Calculations with Hartree-Fock in VASP provided the cohesive energies of 9 crystals with the wurtzite structure, which are summarized in the table below. These calculations start from structures that had previously been relaxed with HSE06. The mean atomic mass requires no calculation of the crystal. It is obtained from the formula alone.

| crystal | cohesive energy (eV/atom) | mean atomic mass (u) |
|---|---|---|
| SiC | 4.5 | 20.0 |
| MgO | 3.6 | 20.2 |
| BP | 3.4 | 20.9 |
| MgS | 2.9 | 28.2 |
| ZnO | 2.3 | 40.7 |
| BAs | 2.8 | 42.9 |
| ZnS | 2.0 | 48.7 |
| SiGe | 2.6 | 50.4 |
| MgTe | 2.1 | 76.0 |

There is a general tendency for the cohesive energy to be lower in crystals whose mean atomic mass is higher. Against this trend, BAs has a higher mean atomic mass than ZnO (42.9 u versus 40.7 u), and still the cohesive energy of BAs is higher: 2.8 eV/atom against 2.3 eV/atom. The cohesive energy ranges from 2.0 eV/atom for ZnS to 4.5 eV/atom for SiC.